## Table of volume per atom and density for elemental crystals

Each of the 14 elemental crystals in the table was calculated with RPBE+D3(BJ) in the unnamed plane-wave code, and the columns give the volume per atom and density that came out.

| crystal | structure | volume per atom (Å³) | density (g/cm³) |
|---|---|---|---|
| C | diamond | 5.5 | 3.6 |
| Si | diamond | 18.6 | 2.5 |
| Ir | fcc | 13.0 | 24.6 |
| Mo | bcc | 13.6 | 11.7 |
| W | bcc | 14.1 | 21.7 |
| Sn | diamond | 31.8 | 6.2 |
| Ge | diamond | 21.2 | 5.7 |
| Ru | hcp | 12.4 | 13.6 |
| Fe | bcc | 10.3 | 9.0 |
| Co | hcp | 9.7 | 10.1 |
| Rh | fcc | 12.4 | 13.8 |
| Pt | fcc | 13.5 | 23.9 |
| Os | hcp | 13.0 | 24.3 |
| Ni | fcc | 9.6 | 10.2 |

Knowing the density of a crystal in this table tells you little about its volume per atom. A useful rule: divide the mean atomic mass by the volume per atom to get the density. With u and Å³ as units, multiply by 1.6605 to obtain g/cm³. Of the crystals in the table, 4 have the diamond structure. Their mean volume per atom is 19.3 Å³, while the others have a mean of 12.2 Å³. The largest volume per atom belongs to Sn (31.8 Å³), the smallest volume per atom to C (5.5 Å³).